Calculated effective hole mass and minimum direct gap of crystals of four elements

For 13 crystals of four elements, the table gives the effective hole mass and minimum direct gap as calculated with TASK in GPAW. The crystal structures had been relaxed beforehand with PBE.

```
crystal,hole mass (mₑ),minimum direct gap (eV)
ZnHgTeSe (R3m),0.141,0.4
ZnPbTeSe (R3m),0.487,2.2
BaCaTi2O6 (Imm2),1.427,3.3
HfTiPb2O6 (Fm-3m),0.539,3.4
ZrHfPb2O6 (P4mm),0.717,3.7
CaHgSnSe3 (P-6),0.919,1.7
Zr2HfTiS8 (I-42m),0.684,1.4
MgZnSeS (P3m1),0.725,3.3
Zr2TiSiO8 (Cmm2),2.234,3.0
Zr2SiGeO8 (Cmm2),2.010,3.8
AlGa2In2N5 (C222_1),0.393,1.5
Cd6TeSe2S3 (P3m1),0.411,1.1
InGe2SbTe5 (Cm),0.291,0.6
```

Where the effective hole mass is larger, the minimum direct gap is mostly larger too. The tendency does not hold for CaHgSnSe3 and HfTiPb2O6: the effective hole mass of CaHgSnSe3 is larger (0.919 mₑ against 0.539 mₑ), but its minimum direct gap, 1.7 eV, is smaller than that of HfTiPb2O6, 3.4 eV. The 5 crystals that contain oxygen have a mean minimum direct gap of 3.4 eV, the others one of 1.5 eV. Such calculations leave open whether each crystal here can actually be made, and a few are known only on paper.